This table gives the band gaps of 13 crystals of space group P6_3mc that contain sulfur as calculated with HSE06@PBE in GPAW. The geometries come from a prior relaxation with PBE+D3(BJ), a method other than the one used for the properties. Mean atomic masses were worked out from the formulas and do not depend on the method of calculation.

```
crystal	band gap (eV)	mean atomic mass (u)
MoTeS	0.7	85
WSeS	1.2	98
ZrS2	1.8	52
WTeS	0.9	114
GaS	2.2	51
HfSeS	1.3	97
Al2SeS	1.9	41
SnS2	1.9	61
GaInSeS	1.3	74
Ga2SeS	2.0	63
GaInS2	1.8	62
PtS2	1.1	86
HfS2	1.9	81
```

In most pairs of crystals, the one with the larger band gap has the lower mean atomic mass. Compare WSeS with MoTeS: although WSeS has the larger band gap, 1.2 eV as opposed to 0.7 eV, its mean atomic mass (98 u) is higher than that of MoTeS (85 u). A further exception is Ga2SeS: its band gap of 2.0 eV is larger than that of ZrS2 (1.8 eV), yet its mean atomic mass of 63 u is higher than that of ZrS2, which is 52 u.